### Crystals of space group R-3m that contain silver: lattice parameter a, band gap and density

We calculated the lattice parameter a, band gap and density of 7 crystals of space group R-3m that contain silver. The method was r2SCAN+D4. The calculations ran in VASP. Unlike the other values, the mean atomic mass is fixed by the formula.

| crystal | mean atomic mass (u) | a (Å) | band gap (eV) | density (g/cm³) |
|---|---|---|---|---|
| AgInTe2 | 119.47 | 4.235 | 0.0 | 7.399 |
| InAgO2 | 63.67 | 3.278 | 0.7 | 7.204 |
| AgHF2 | 36.72 | 3.648 | 1.9 | 4.444 |
| InAgSe2 | 95.16 | 3.949 | 0.0 | 7.102 |
| LiAg | 57.41 | 2.875 | 0.0 | 5.983 |
| Ag | 107.87 | 2.873 | 0.0 | 10.495 |
| GaAgO2 | 52.40 | 2.978 | 1.1 | 7.312 |

Ag has the highest density, with 10.495 g/cm³. AgHF2 has the lowest, with 4.444 g/cm³. As a rule, a higher mean atomic mass goes with a higher density in this table. An exception is InAgSe2. Its mean atomic mass of 95.16 u is higher than the 52.40 u of GaAgO2. Its density of 7.102 g/cm³ is lower than the 7.312 g/cm³ of GaAgO2.